Calculated band gap, volume per atom and bulk modulus for crystals that contain magnesium

For 11 crystals that contain magnesium, we calculated the band gap, volume per atom and bulk modulus with LDA in GPAW, and the results are listed in the table.

\begin{tabular}{lrrrr}
\hline
crystal & structure & band gap (eV) & volume per atom (Å³) & bulk modulus (GPa) \\
\hline
Mg3ZnO4 & Pm-3m & 2.5 & 9.095 & 181 \\
Mg3CdO4 & Pm-3m & 1.2 & 10.220 & 168 \\
Mg2SiSnN4 & I-4 & 2.3 & 11.869 & 162 \\
MgB2 & P6/mmm & 0.0 & 9.188 & 161 \\
MgCuPdSn & F-43m & 0.0 & 15.553 & 121 \\
MgZnCu2 & Heusler & 0.0 & 12.810 & 117 \\
MgH2O2 & P-3m1 & 4.7 & 7.401 & 73 \\
MgCdS2 & P3m1 & 1.9 & 22.822 & 62 \\
MgS & zinc blende & 3.4 & 21.874 & 62 \\
MgHgSe2 & P-4m2 & 0.6 & 26.560 & 53 \\
BaMg2As2 & P-3m1 & 1.0 & 25.689 & 53 \\
\hline
\end{tabular}

Compare bulk modulus and volume per atom and you find that the higher the bulk modulus, the smaller the volume per atom, in most but not all cases. The tendency does not hold everywhere. Take Mg2SiSnN4 and MgH2O2: Mg2SiSnN4 has the higher bulk modulus, 162 GPa against 73 GPa, but its volume per atom of 11.869 Å³ is larger than the 7.401 Å³ of MgH2O2.